## Mean nearest-neighbour distance, maximum zone-centre phonon frequency without LO shift and minimum optical phonon frequency for crystals that contain tantalum

The table below lists the mean nearest-neighbour distance, maximum zone-centre phonon frequency without LO shift and minimum optical phonon frequency of 15 crystals that contain tantalum. All values were calculated with PET-OMAD-S in UPET.

| crystal | structure | mean nearest-neighbour distance (Å) | max. phonon at Γ, no LO shift (cm⁻¹) | min. optical phonon at Γ (cm⁻¹) |
|---|---|---|---|---|
| TaBe2 | cubic Laves | 2.423 | 614.9 | 159.25 |
| Ta2WCN2 | Amm2 | 2.057 | 748.0 | 157.94 |
| TaGe2 | I4/mmm | 2.750 | 211.9 | 152.58 |
| TaNbSiC | R3m | 2.308 | 663.5 | 129.67 |
| TaMo3N4 | C2/m | 2.154 | 622.2 | 117.16 |
| LiTaO3 | P6_322 | 2.004 | 847.0 | 113.59 |
| Ta2NbMoC4 | Cm | 2.182 | 712.8 | 99.88 |
| TaNb4N5 | R-3m | 2.178 | 606.0 | 83.41 |
| HfTa3Si8 | Amm2 | 2.519 | 461.8 | 79.37 |
| TaNbC2 | P3m1 | 2.215 | 685.7 | 67.71 |
| TiTa2MoC2 | P3m1 | 2.140 | 677.1 | 51.25 |
| ScTaInC | P6_3mc | 2.401 | 604.7 | 49.16 |
| Ti3Ta3Cu2Ru4 | P-3m1 | 2.633 | 238.2 | 46.12 |
| TaVS5 | Pm | 2.286 | 421.1 | -37.34 |
| Ta2Nb2VN5 | Imm2 | 2.123 | 631.0 | -136.05 |

Crystals with a higher maximum zone-centre phonon frequency without LO shift mostly have a smaller mean nearest-neighbour distance. TaNbSiC and TaNb4N5 go against this. With 663.5 cm⁻¹, TaNbSiC has the higher maximum zone-centre phonon frequency without LO shift (for TaNb4N5 it is 606.0 cm⁻¹), but the mean nearest-neighbour distance of TaNbSiC, 2.308 Å, is larger than that of TaNb4N5, 2.178 Å. Ta2NbMoC4 and Ta2Nb2VN5 are another exception: Ta2NbMoC4 has the higher maximum zone-centre phonon frequency without LO shift (712.8 cm⁻¹ against 631.0 cm⁻¹), yet its mean nearest-neighbour distance is larger than that of Ta2Nb2VN5 (2.182 Å against 2.123 Å). Of all the crystals in the table, TaGe2 has the largest mean nearest-neighbour distance, 2.750 Å, and LiTaO3 has the smallest, 2.004 Å.

If you spot a negative number among the phonon frequencies below, read it as an imaginary frequency. Imaginary frequencies mean the structure is not stable in the form shown.